The elastic constant C12 and longitudinal speed of sound of crystals of the Cu3Au type

With PET-OMat-S in UPET 0.3.1, the elastic constant C12 and longitudinal speed of sound were calculated for 16 crystals of the Cu3Au type, and the table collects the results. Unlike the other columns, the mean atomic mass is fixed by the formula alone.

| crystal | C12 (GPa) | mean atomic mass (u) | longitudinal speed of sound (km/s) |
|---|---|---|---|
| PdIr3 | 224 | 170.77 | 4.8 |
| HfIr3 | 199 | 188.79 | 4.9 |
| PtRu3 | 196 | 124.57 | 6.0 |
| Co3Mo | 185 | 68.19 | 6.4 |
| TiPt3 | 180 | 158.28 | 4.6 |
| ZrRu3 | 171 | 98.61 | 5.5 |
| Co3Ge | 154 | 62.36 | 5.1 |
| TiCo3 | 152 | 56.17 | 5.9 |
| Pd3Ge | 143 | 97.97 | 4.8 |
| Fe3Ge | 125 | 60.04 | 5.3 |
| VAu3 | 116 | 160.46 | 3.0 |
| Zn3Ni | 103 | 63.71 | 4.4 |
| YSn3 | 49 | 111.26 | 3.3 |
| PrTl3 | 38 | 188.51 | 2.4 |
| Mg3Hg | 38 | 68.38 | 3.4 |
| LaPb3 | 34 | 190.13 | 2.6 |

At the extremes of elastic constant C12 stand PdIr3 with 224 GPa and LaPb3 with 34 GPa. On the whole, the longitudinal speed of sound rises with the elastic constant C12, though not in every case. An exception is PdIr3: its elastic constant C12 is higher than that of TiCo3 (224 GPa against 152 GPa), yet its longitudinal speed of sound is lower (4.8 km/s against 5.9 km/s). TiPt3 and Fe3Ge form another exception. Although the elastic constant C12 of TiPt3 is higher (180 GPa against 125 GPa), its longitudinal speed of sound is lower (4.6 km/s against 5.3 km/s).